Poisson's ratio, lattice parameter c, Young's modulus and mean nearest-neighbour distance of crystals of space group P31m from calculation

Here we gather the calculated Poisson's ratio, lattice parameter c, Young's modulus and mean nearest-neighbour distance of 11 crystals of space group P31m. Every value was obtained with r2SCAN using VASP 6.6.1.

\begin{tabular}{lrrrr}
\hline
crystal & Poisson's ratio & c (Å) & Young's modulus (GPa) & mean nearest-neighbour distance (Å) \\
\hline
Ga6As5N & 0.24 & 6.34 & 130.6 & 2.24 \\
ScIn5N6 & 0.33 & 5.68 & 142.8 & 2.14 \\
Ga6AsN5 & 0.26 & 5.41 & 233.0 & 2.00 \\
Cd5HgSe6 & 0.37 & 7.10 & 39.9 & 2.66 \\
Si6Ge5C & 0.20 & 6.21 & 177.0 & 2.19 \\
Al6AsN5 & 0.25 & 5.19 & 263.0 & 1.94 \\
Cd6TeS5 & 0.37 & 6.91 & 44.4 & 2.57 \\
GaIn5N6 & 0.31 & 5.63 & 167.0 & 2.07 \\
Al2GaIn3Sb6 & 0.27 & 7.41 & 67.9 & 2.71 \\
AlGa2In3Sb6 & 0.26 & 7.40 & 66.7 & 2.71 \\
AlIn2Si3C3N3 & 0.24 & 5.32 & 300.0 & 1.88 \\
\hline
\end{tabular}

A general trend links the two properties, in that a higher Poisson's ratio usually comes with a lower Young's modulus. A counterexample is provided by ScIn5N6, whose Poisson's ratio of 0.33 is higher than the 0.26 of AlGa2In3Sb6, while its Young's modulus (142.8 GPa) is nevertheless higher than the 66.7 GPa of AlGa2In3Sb6. Likewise, Ga6AsN5 has a higher Poisson's ratio than Ga6As5N, at 0.26 compared with 0.24, and yet the Young's modulus of Ga6AsN5 (233.0 GPa) is higher than that of Ga6As5N (130.6 GPa).